### Table of elastic constant C11 and electronic permittivity for crystals of two elements

Below are the elastic constant C11 and electronic permittivity of 12 crystals of two elements. All values come from calculations with PBE+D3(BJ) in the unnamed plane-wave code.

| crystal | C11 (GPa) | electronic relative permittivity |
|---|---|---|
| PF5 (I4/m) | 8 | 1.9 |
| AsF5 (I4/m) | 8 | 2.1 |
| TaF5 (I4/m) | 13 | 2.3 |
| NbF5 (I4/m) | 13 | 2.4 |
| BiF5 (I4/m) | 14 | 2.6 |
| MgCl2 (R-3m) | 72 | 2.9 |
| CdCl2 (R-3m) | 54 | 3.5 |
| ZnCl2 (R-3m) | 75 | 3.6 |
| GaS (P6_3mc) | 111 | 6.5 |
| ZnSe (P4/nmm) | 88 | 7.6 |
| SnS2 (CdI2 type) | 126 | 8.1 |
| HfS2 (CdI2 type) | 144 | 9.0 |

- As a tendency, a higher elastic constant C11 goes with a higher electronic permittivity. A few crystals may depart from it.
- An exception can be seen in MgCl2 and CdCl2. With an elastic constant C11 of 72 GPa against 54 GPa, MgCl2 has the higher elastic constant C11, and still its electronic permittivity is lower: 2.9 against 3.5 for CdCl2.
- Averaged over the 3 crystals that contain sulfur, the elastic constant C11 comes to 127 GPa, compared with 38 GPa for the rest.